Density, band gap and volume per atom of crystals of three elements

For 6 crystals of three elements, the density, band gap and volume per atom listed here come from calculations with LC-ωPBE, carried out in VASP 6.6.1. One column stands apart: the mean atomic mass is read off the formula, not obtained from the calculations.

| crystal | structure | mean atomic mass (u) | density (g/cm³) | band gap (eV) | volume per atom (Å³) |
|---|---|---|---|---|---|
| HfSnO4 | I4_1/a | 60.20 | 9.047 | 10.75 | 11.049 |
| SrSnO3 | Imma | 50.87 | 6.468 | 9.24 | 13.059 |
| AlAgTe2 | P3m1 | 97.51 | 6.337 | 4.84 | 25.550 |
| Ga4SbAs3 | P-43m | 78.18 | 5.660 | 5.12 | 22.936 |
| Ga4As3P | P-43m | 66.83 | 5.277 | 6.01 | 21.028 |
| LiAlTe2 | P3m1 | 72.28 | 4.769 | 5.71 | 25.166 |

The band gap and the volume per atom tend to pull in opposite directions: where the band gap is larger, the volume per atom is usually smaller. The comparison between LiAlTe2 and Ga4SbAs3 breaks the pattern. The band gap is 5.71 eV for LiAlTe2 and 5.12 eV for Ga4SbAs3, but the volume per atom of LiAlTe2, 25.166 Å³, is larger than the 22.936 Å³ found for Ga4SbAs3.